**Results for films that contain hafnium: minimum direct gap, mean nearest-neighbour distance and surface energy**

This memo collects calculated minimum direct gap, mean nearest-neighbour distance and surface energy for 6 films that contain hafnium. The calculations were run with r2SCAN+rVV10 in the unnamed code.

```
crystal	crystal structure	film	minimum direct gap (eV)	mean nearest-neighbour distance (Å)	surface energy (J/m²)
HfNiGe(110)	half-Heusler	8.2 Å	0.3	2.437	2.629
HfTiO4(100)	C2/m	10.3 Å	3.0	1.936	1.267
HfSnO4(010)	Cmmm	6.9 Å	3.4	1.990	1.356
HfGeO4(101)	I4_1/a	8.8 Å	4.1	1.811	2.062
ThHfSi2O8(100)	I-4m2	3.4 Å	4.3	1.714	1.169
HfO2(010)	Pnma	4.9 Å	5.2	2.004	1.403
```

- The mean nearest-neighbour distance ranges from 1.714 Å for ThHfSi2O8(100) to 2.437 Å for HfNiGe(110).
- In most cases, a larger mean nearest-neighbour distance goes together with a higher surface energy.
- Comparing HfSnO4(010) with HfGeO4(101) shows an exception. The mean nearest-neighbour distance of HfSnO4(010) is larger (1.990 Å against 1.811 Å), while its surface energy is lower (1.356 J/m² against 2.062 J/m²).